Defect formation energy, maximum shift of a host atom and outward shift of the neighbours in point defects in crystals that contain selenium, computed values

Below are defect formation energy, maximum shift of a host atom and outward shift of the neighbours for 14 point defects in crystals that contain selenium. All numbers come from MACE-MPA-0 calculations run in MACE 0.3.16.

| crystal | crystal structure | defect | defect formation energy (eV) | max. shift of a host atom (Å) | mean outward shift of neighbours (Å) |
|---|---|---|---|---|---|
| Sc4Se3S3 | – | Sc vacancy (site 2 of 2), sheet, cell of 19 atoms | 5.797 | 1.65 | 0.4 |
| ZnIn2Se4 | I-4 | In-on-Zn antisite, −1% biaxial strain in the (001) plane, cell of 35 atoms | 0.314 | 0.13 | 0.1 |
| Zn4TeSe3 | P-43m | Te-on-Se antisite, cell of 32 atoms | 0.479 | 0.13 | 0.1 |
| MgZnSe2 | R-3m | Mg vacancy, cell of 27 atoms | 3.023 | 0.13 | 0.1 |
| Zn2SeS | P-4m2 | Se-on-S antisite, −0.8% biaxial strain in the (001) plane, cell of 32 atoms | 0.226 | 0.09 | 0.1 |
| FeSe2 | Pnnm | Fe-on-Se antisite, cell of 24 atoms | 3.293 | 0.10 | 0.0 |
| Sn4Se7S | – | S-on-Se antisite (site 4 of 7), sheet, cell of 36 atoms | -0.023 | 0.03 | 0.0 |
| Rh3Pb2Se2 | R-3m | Se vacancy, cell of 27 atoms | 2.164 | 0.18 | 0.0 |
| Ga2Cu2SeS3 | C2 | Cu-on-Ga antisite, cell of 32 atoms | 1.195 | 0.09 | 0.0 |
| Mg2SeS | F-43m | S vacancy, cell of 31 atoms | 4.609 | 0.51 | -0.1 |
| Zn3SeS2 | R3m | Se vacancy, cell of 23 atoms | 3.484 | 0.55 | -0.2 |
| Cd4TeSe3 | P3m1 | Te vacancy, cell of 31 atoms | 2.283 | 0.70 | -0.3 |
| ZnHgTeSe | P3m1 | Se vacancy, cell of 35 atoms | 1.703 | 0.79 | -0.4 |
| Zn4SeS3 | P-43m | S vacancy, cell of 31 atoms | 3.931 | 0.46 | -0.5 |

Between the S-on-Se antisite in Sn4Se7S (0.03 Å) and the Sc vacancy in Sc4Se3S3 (1.65 Å) lies the whole spread of maximum shift of a host atom in this table. A larger maximum shift of a host atom tends to come with a higher defect formation energy in this set. Compare the Se vacancy in ZnHgTeSe with the Fe-on-Se antisite in FeSe2. The maximum shift of a host atom of the Se vacancy in ZnHgTeSe is 0.79 Å, that of the Fe-on-Se antisite in FeSe2 0.10 Å, and yet the defect formation energy of the Se vacancy in ZnHgTeSe (1.703 eV) is lower than that of the Fe-on-Se antisite in FeSe2 (3.293 eV). Compare the Te vacancy in Cd4TeSe3 with the S vacancy in Zn4SeS3 as well. The maximum shift of a host atom of the Te vacancy in Cd4TeSe3 is larger (0.70 Å vs 0.46 Å), while the defect formation energy of the Te vacancy in Cd4TeSe3 is lower (2.283 eV vs 3.931 eV). Defect energies are for neutral defects, with atoms exchanged with the pure elements.